# Calculated density, bulk modulus, mean nearest-neighbour distance and Young's modulus of crystals of space group Pm-3m

This exercise uses calculated data for 9 crystals of space group Pm-3m. The table gives density, bulk modulus, mean nearest-neighbour distance and Young's modulus, obtained with PBEsol in the unnamed plane-wave code.

```
crystal,density (g/cm³),bulk modulus (GPa),mean nearest-neighbour distance (Å),Young's modulus (GPa)
NaLi3H4,1.03,32.39,2.126,75
Sr4TeS3,4.08,46.65,3.079,74
Ca3VSe4,4.34,57.18,2.856,92
Ca3VS4,3.04,67.68,2.734,113
Cd8Cu3Pt,8.94,77.07,2.678,27
Y3MgN,4.51,77.21,2.611,125
Ca3VO4,3.94,130.47,2.314,216
Co3NiSi8,5.07,189.74,2.301,208
Zr4AsN3,7.16,203.96,2.409,296
```

Compare any two crystals in the table. In most cases, the one with the higher Young's modulus also has the higher bulk modulus. NaLi3H4 and Cd8Cu3Pt run against this tendency. Although NaLi3H4 has the higher Young's modulus (75 GPa, compared with 27 GPa for Cd8Cu3Pt), its bulk modulus of 32.39 GPa is lower than the 77.07 GPa of Cd8Cu3Pt. For Zr4AsN3 the Young's modulus is 296 GPa, the highest value in the table. For Cd8Cu3Pt it is 27 GPa, the lowest value. Look at Ca3VO4 216 GPa, Ca3VS4 113 GPa, Ca3VSe4 92 GPa. The crystals differ only in one element, which descends its group. The Young's modulus decreases throughout.